### The density, longitudinal speed of sound, Poisson's ratio and Young's modulus of crystals of four elements from calculation

I calculated the density, longitudinal speed of sound, Poisson's ratio and Young's modulus of 9 crystals of four elements with PET-OMat-S, using UPET, and collect the results in the table below.

```
crystal     structure  density (g/cm³)  longitudinal speed of sound (km/s)  Poisson's ratio  Young's modulus (GPa)
TiNbCr2O8        Cmmm             4.72                                8.30             0.30                  243.1
HfTiNb2N4        P2/m             8.94                                6.96             0.32                  305.1
ZrHf2CrC4        C2/m             9.70                                6.53             0.23                  355.7
ZrHf2WC4         C2/m            11.77                                6.48             0.21                  438.5
AlInCo4B4        Cmmm             7.18                                6.32             0.33                  192.6
B8BiSb3As4      I-4m2             6.06                                6.06             0.17                  206.2
ErY3Ni4Sb4      P-43m             7.52                                4.79             0.23                  148.1
AlIn2SbP2        Imm2             4.44                                4.56             0.28                   72.8
In2Cu2Se3S         C2             5.33                                3.99             0.33                   57.5
```

As a rule, though not without exception, a crystal with a higher Young's modulus also has a higher density here. An exception is TiNbCr2O8: its Young's modulus of 243.1 GPa is higher than that of ErY3Ni4Sb4 (148.1 GPa), but its density is lower, 4.72 g/cm³ compared with 7.52 g/cm³. The 3 crystals that contain hafnium have a mean density of 10.14 g/cm³, compared with 5.88 g/cm³ for the remaining ones. At 11.77 g/cm³, the density of ZrHf2WC4 is the highest in the table. The lowest density, 4.44 g/cm³, belongs to AlIn2SbP2.